### Maximum shift of a host atom and defect formation energy for a set of point defects in crystals that contain oxygen

Calculations with MACE-MPA-0 in MACE were carried out for 18 point defects in crystals that contain oxygen. The table gives the resulting maximum shift of a host atom and defect formation energy.

```
crystal    crystal structure                                      defect  max. shift of a host atom (Å)  defect formation energy (eV)
BaZr2PbO6               I4mm           Ba interstitial, cell of 31 atoms                            1.3                           4.2
AlInCu2O4               R-3m                Cu vacancy, cell of 31 atoms                            0.1                           0.8
Sc2ZnO4                  R3m  Sc vacancy (5-fold site), cell of 27 atoms                            0.6                          11.4
GeSnO4                Pmn2_1  O vacancy (next to 3 Sn), cell of 23 atoms                            0.2                           4.1
TiGeO4                  Cmmm           Li interstitial, cell of 25 atoms                            0.2                          −1.4
ZrHf3O8                I-42m            H interstitial, cell of 25 atoms                            0.5                           0.7
Ba2ZnO3                 C2/c   O vacancy (site 3 of 4), cell of 23 atoms                            0.3                           4.3
LuAl3O6                   R3                Lu vacancy, cell of 39 atoms                            0.2                          11.4
PbSb2O6                P-31m           Pb interstitial, cell of 28 atoms                            1.8                           2.6
AlInO3                   R32         Al-on-In antisite, cell of 40 atoms                            0.3                          −3.3
Bi2S2O                     –          O vacancy, sheet, cell of 19 atoms                            0.2                           3.3
Li2ZrTeO6                 R3   O vacancy (3-fold site), cell of 39 atoms                            0.9                           2.9
KLaTi2O6              P4/mmm           Li interstitial, cell of 41 atoms                            0.3                           0.3
Ta2O5                   C2/m                Ta vacancy, cell of 27 atoms                            1.2                           6.0
Mg6SO5                  P2/m  Mg vacancy (site 2 of 4), cell of 23 atoms                            0.2                           3.9
CuO                 P4_2/mmc            O interstitial, cell of 33 atoms                            0.7                           1.3
In4Te3O3                  Cm   O vacancy (site 3 of 3), cell of 29 atoms                            0.8                           3.0
MgCdSn2O6                 R3           Mg interstitial, cell of 41 atoms                            0.4                          −0.7
```

Of the crystals in the table, 3 contain indium. Their mean defect formation energy is 0.2 eV, while that of the other crystals is 3.6 eV. Within this set, the maximum shift of a host atom shows no evident dependence on the defect formation energy. For the defect energies, the defects are neutral and atoms are exchanged with the pure elements.